Computed density and lattice parameter a for crystals of space group P6_3mc

Using rSCAN in GPAW 26.7.0, we calculated the density and lattice parameter a of 6 crystals of space group P6_3mc, and the results are collected in the table below. Unlike the other columns, the mean atomic mass was not calculated but simply read off the chemical formula.

| crystal | mean atomic mass (u) | density (g/cm³) | a (Å) |
|---|---|---|---|
| LiCuSb | 64.08 | 5.9 | 4.34 |
| LiGaGe | 49.76 | 4.8 | 4.18 |
| SnC | 65.36 | 6.8 | 3.56 |
| MgZn2O3 | 33.84 | 4.8 | 3.25 |
| GeC | 42.32 | 5.9 | 3.23 |
| SiC | 20.05 | 3.2 | 3.08 |

For lattice parameter a, LiCuSb sits at the upper end of the table with 4.34 Å and SiC at the lower end with 3.08 Å. As a loose trend, the mean atomic mass is higher in those crystals whose lattice parameter a is larger. The trend is not without exceptions. The lattice parameter a of LiCuSb is larger than that of SnC, 4.34 Å compared with 3.56 Å, but the mean atomic mass of LiCuSb is lower: 64.08 u against 65.36 u. Where only one element changes, going down a group of the periodic table, the lattice parameter a climbs each time (SiC 3.08 Å, GeC 3.23 Å, SnC 3.56 Å).